### Calculated formation energy, volume per atom and maximum atomic spin moment, crystals that contain germanium

For 18 crystals that contain germanium I ran PBE calculations in VASP. The table gives the resulting formation energy, volume per atom and maximum atomic spin moment. I took the mean atomic mass from the formula, not from the calculations. Volumes from PBE tend to be a little too large. The densities are therefore slightly too low. Not all of these crystals are known to be makeable. Some are only hypothetical, and calculations like these do not settle the question.

```
crystal       structure  formation energy (eV/atom)  volume per atom (Å³)  max. spin moment of an atom (μB)  mean atomic mass (u)
GdMn2Ge2         I4/mmm                      -0.481                 17.05                               6.7                  82.5
Li3MnGe4            P-1                      -0.155                 16.51                               3.1                  45.8
Sc4MnRu6Ge6       Im-3m                      -0.557                 16.00                               2.6                  75.1
Y4Fe9Ge5            R3m                      -0.350                 15.61                               1.9                  67.9
Fe3GeC2        P6_3/mmc                       0.209                  9.96                               1.6                  44.0
VRhGe            P2_1/m                      -0.406                 14.69                               1.4                  75.5
Zr3V9Ge10            Cm                      -0.490                 15.28                               0.7                  66.3
LuCo4Ge2       P4_2/mnm                      -0.384                 13.63                               0.1                  79.4
Ti3Co3Si2Ge       P-62m                      -0.713                 13.27                               0.1                  49.9
V3Ni2Ge3           Cmcm                      -0.221                 13.72                               0.0                  61.0
YNi2Ge             Pnma                      -0.629                 15.95                               0.0                  69.7
Hf3Fe2Ge3          Cmcm                      -0.550                 16.20                               0.0                 108.1
Ni3Si3Ge2As6      I-43m                       0.002                 18.16                               0.0                  61.1
Ta4Ni4Ge7        I4/mmm                      -0.259                 14.54                               0.0                  97.8
NiRu3Si2Ge         Pnma                      -0.439                 12.89                               0.0                  70.1
Ti4Co6IrGe6       Im-3m                      -0.520                 13.61                               0.0                  69.0
La2AlNi7Ge2        P2/m                      -0.492                 15.34                               0.0                  71.7
BaNi4Cu5Ge4      I4/mcm                      -0.199                 14.64                               0.0                  70.0
```

I find no clear relation between the volume per atom and the maximum atomic spin moment in this table. The volume per atom is largest for Ni3Si3Ge2As6, with 18.16 Å³, and smallest for Fe3GeC2, with 9.96 Å³. Averaged over the 3 crystals that contain manganese, the volume per atom is 16.52 Å³. For the others it is 14.50 Å³. For Li3MnGe4 and Hf3Fe2Ge3 the volume per atom is almost equal (16.51 Å³, 16.20 Å³). Their maximum atomic spin moments differ clearly, 3.1 μB and 0.0 μB.